# Calculated net spin moments per atom of crystals that contain oxygen

The table covers 7 crystals that contain oxygen. Its columns give the net spin moments per atom, as calculated with LDA+U in GPAW 26.7.0. Before the calculations, all structures were relaxed with PBE. The mean atomic mass is not a calculated result. It follows from the chemical formula.

```
crystal             net moment per atom (μB)  mean atomic mass (u)
Fe2SbAsO6 (R3m)                        1.000                 40.44
CaTaFePbO6 (F-43m)                     0.500                 58.01
NaNb2FeO6 (P4/mmm)                     0.379                 36.06
NaFeO2 (C2/m)                          0.000                 27.71
MnO2 (P4_2nm)                          0.000                 28.98
HfTiV2O8 (Pm)                          0.167                 38.02
Ba2MnCoO5 (P4/mmm)                     0.820                 52.06
```

Most crystals with a higher mean atomic mass also show a larger net spin moment per atom. CaTaFePbO6 and Fe2SbAsO6 are an exception. CaTaFePbO6 has the higher mean atomic mass (58.01 u against 40.44 u). Yet its net spin moment per atom is smaller, at 0.500 μB against 1.000 μB.